**Calculated density and longitudinal speed of sound for crystals that contain oxygen**

The table lists density and longitudinal speed of sound for 11 crystals that contain oxygen. All values were calculated with r2SCAN in the unnamed plane-wave code.

```
crystal	density (g/cm³)	longitudinal speed of sound (km/s)
Sn2CO6 (C2)	5.327	3.19
CsLiMoO4 (F-43m)	3.342	4.06
YCd4AsO4 (P4/mmm)	6.680	4.69
HgReO3 (cubic perovskite)	12.048	5.33
Mg2ZnCdO4 (P3m1)	4.688	6.05
Ca3TaO4 (Pm-3m)	6.041	6.66
GaInO3 (R32)	6.929	6.69
Gd3YSc4O12 (Pm)	6.220	6.90
KLaZr2O6 (P4/mmm)	5.373	7.32
Ca2AlRuO6 (Fm-3m)	4.651	8.55
Mg4SiGeO8 (F-43m)	3.988	9.23
```

Mg4SiGeO8 has the highest longitudinal speed of sound in the table, 9.23 km/s. Sn2CO6 has the lowest, 3.19 km/s. Here the density varies without a clear connection to the longitudinal speed of sound.